Listed are 6 crystals of space group P4/nmm that contain fluorine with their band gaps, as calculated by rev-vdW-DF2 in VASP. The mean atomic mass is not a result of the calculations but follows from the formula.

| crystal | band gap (eV) | mean atomic mass (u) |
|---|---|---|
| PbIF | 1.7 | 118 |
| PbBrF | 2.5 | 102 |
| BaClF | 5.3 | 64 |
| BaGeF4 | 4.0 | 48 |
| SrClF | 5.8 | 47 |
| CaClF | 5.6 | 32 |

Crystals with a larger band gap tend to have a lower mean atomic mass, though not without exceptions. An exception is seen for BaClF and BaGeF4: BaClF has the larger band gap of the two (5.3 eV against 4.0 eV), yet its mean atomic mass is higher (64 u against 48 u).